We calculated the effective hole mass, band gap and effective electron mass of 6 crystals that contain strontium. The method was PBE, and the program was VASP. Note one point about the mean atomic mass. It is taken from the formula, not calculated.

```
crystal,structure,hole mass (mₑ),band gap (eV),electron mass (mₑ),mean atomic mass (u)
SrCaSn,Pnma,0.4,0.3,0.2,82.1
SrCaGe,Pnma,0.4,0.5,0.2,66.8
Sr3Ti2PbO9,P4/mmm,0.6,0.6,0.3,47.3
Sr3Hf2SnO9,P4/mmm,1.3,2.8,0.4,58.8
SrLi2Nb2O7,I4/mmm,1.7,1.6,0.4,33.3
SrPb2Cl6,I4/mmm,2.6,2.0,1.0,79.4
```

The band gap ranges from 0.3 eV for SrCaSn to 2.8 eV for Sr3Hf2SnO9. As a rule, the effective electron mass is larger where the band gap is larger. The rule does not always hold. Among the departures from this tendency is Sr3Hf2SnO9. Its band gap of 2.8 eV exceeds the 2.0 eV of SrPb2Cl6, whereas its effective electron mass (0.4 mₑ) is smaller than the 1.0 mₑ found for SrPb2Cl6.